### Crystals that contain magnesium: band gaps

LDA calculations in CP2K 2026.2 gave the band gaps listed here for 8 crystals that contain magnesium. Relaxation of the structures was done earlier with HSE06, not with the method used here. The mean atomic mass column is derived from the formula, not computed.

```
crystal	structure	band gap (eV)	mean atomic mass (u)
MgTe	NiAs type	0.64	76
Mg6Te5Se	C2/m	0.20	72
MgSiSbAs	P-4	1.05	62
Mg2ZnCdO4	P3m1	0.70	36
MgNiO3	R-3	1.10	26
MgVO3	Cmcm	0.67	25
MgZnC2N4	P2/m	1.95	21
Mg3N2	P6_3/mmc	1.26	20
```

MgZnC2N4 has the largest band gap in the table, 1.95 eV, and Mg6Te5Se the smallest band gap, 0.20 eV. Crystals with a larger band gap mostly have a lower mean atomic mass. Not all crystals follow this. MgSiSbAs has a larger band gap than MgVO3 (1.05 eV against 0.67 eV) but a higher mean atomic mass (62 u against 25 u).